Calculated values of volumes per atom for crystals that contain nickel

The table below lists the volumes per atom of 10 crystals that contain nickel, as they were calculated with PBEsol in the unnamed plane-wave code. No calculation was needed for the mean atomic mass, which was obtained from the formula of each crystal.

| crystal | volume per atom (Å³) | mean atomic mass (u) |
|---|---|---|
| LuNiSb (half-Heusler) | 19.646 | 118 |
| La2InNiSb4 (P-4m2) | 25.169 | 117 |
| InNiPdSb (Pmn2_1) | 17.787 | 100 |
| In2Ni (CdI2 type) | 18.792 | 96 |
| NiPd3Ir4Si5Ge3 (Pm) | 14.491 | 94 |
| Fe6Ni3IrRu2 (Cmmm) | 11.623 | 75 |
| CdNi2O4 (I4_1/a) | 10.766 | 42 |
| MnAl2Ni (P4/mmm) | 11.853 | 42 |
| NiCuO2 (Pmmm) | 10.157 | 39 |
| Mg2NiH4 (Cmmm) | 9.023 | 16 |

Crystals with a larger volume per atom tended to have a higher mean atomic mass as well. This did not hold for La2InNiSb4 and LuNiSb. The volume per atom of La2InNiSb4 was larger (25.169 Å³ against 19.646 Å³), while its mean atomic mass was lower (117 u against 118 u).

The mean volume per atom was 20.867 Å³ for the 3 crystals that contain antimony and 12.386 Å³ for the others. The values of the volume per atom spanned the range between Mg2NiH4, with 9.023 Å³, and La2InNiSb4, with 25.169 Å³. These calculations said nothing about whether all the crystals could actually be made, and several existed only on paper.